Here are 9 crystals that contain cerium with their formation energy and mean nearest-neighbour distance. These values come from MACE-MPA-0 calculations run in MACE.

\begin{tabular}{lrr}
\hline
crystal & formation energy (eV/atom) & mean nearest-neighbour distance (Å) \\
\hline
CeZr3 (Cu3Au type) & 0.1147 & 3.26 \\
La2CeH9 (P-3m1) & -0.6315 & 2.35 \\
Ce2Sb (I4/mmm) & -0.7351 & 3.20 \\
CeRh2As2 (P4/nmm) & -0.9259 & 2.61 \\
CeTeO (half-Heusler) & -1.3696 & 2.95 \\
Na2CeYSe4 (C2/m) & -1.6697 & 2.95 \\
Ce2BiO2 (I4/mmm) & -2.7010 & 2.58 \\
Ce2ZrO6 (P-3m1) & -3.5594 & 2.28 \\
Ce2HfO6 (I4/mmm) & -3.5924 & 2.29 \\
\hline
\end{tabular}

The largest mean nearest-neighbour distance in the table belongs to CeZr3 (3.26 Å). The smallest belongs to Ce2ZrO6 (2.28 Å). Mean nearest-neighbour distance and formation energy broadly move in the same direction in this set: a larger mean nearest-neighbour distance tends to come with a higher formation energy. Compare Na2CeYSe4 with La2CeH9. Although Na2CeYSe4 has the larger mean nearest-neighbour distance, 2.95 Å against 2.35 Å, its formation energy of -1.6697 eV/atom is lower than that of La2CeH9, -0.6315 eV/atom. Although CeRh2As2 and Ce2BiO2 nearly match in mean nearest-neighbour distance (2.61 Å, 2.58 Å), their formation energy values of -0.9259 eV/atom and -2.7010 eV/atom are clearly apart.